## Point defects in crystals that contain magnesium, calculated distance to the site's neighbours and change in volume per atom

The following values of distance to the site's neighbours and change in volume per atom were calculated for 11 point defects in crystals that contain magnesium with SevenNet-l3i5, using SevenNet.

| crystal | crystal structure | defect | mean distance to neighbours (Å) | change in volume (%) |
|---|---|---|---|---|
| Mg6ZnO7 | R-3m | 4.76% N | 2.1253 | 0.372 |
| MgCr2S4 | spinel | 12.5% Pd | 2.4421 | 0.309 |
| MgZn3O4 | Pm | 6.25% N | 1.9871 | 0.145 |
| MgSiN2 | Pna2_1 | Cl-doped, cell of 32 atoms | 2.3264 | 6.052 |
| Mg2ZnCdO4 | Pm | 12.5% Bi | 2.2921 | 3.486 |
| MgZnTe2 | P-4m2 | In-doped, cell of 32 atoms | 2.8668 | 1.204 |
| MgGeN2 | P3m1 | Sb-doped, +2% biaxial strain in the (0001) plane, cell of 36 atoms | 1.9506 | 0.895 |
| Ca2LiMg | Heusler | Ag-doped, cell of 32 atoms | 3.3182 | -1.135 |
| Mg3Te2Se | P6_3mc | In-doped, cell of 36 atoms | 2.8148 | 0.752 |
| Mg2Cd2Te3Se | R3m | Bi-doped, cell of 32 atoms | 2.8583 | 0.684 |
| Mg4Se3S | R3m | Sb-doped, cell of 32 atoms | 2.7009 | 1.767 |

Sorting by the distance to the site's neighbours does not bring the change in volume per atom into any recognizable order. The largest change in volume per atom in the table belongs to Cl-doped MgSiN2, at 6.052 %. The smallest change in volume per atom belongs to Ag-doped Ca2LiMg, at -1.135 %.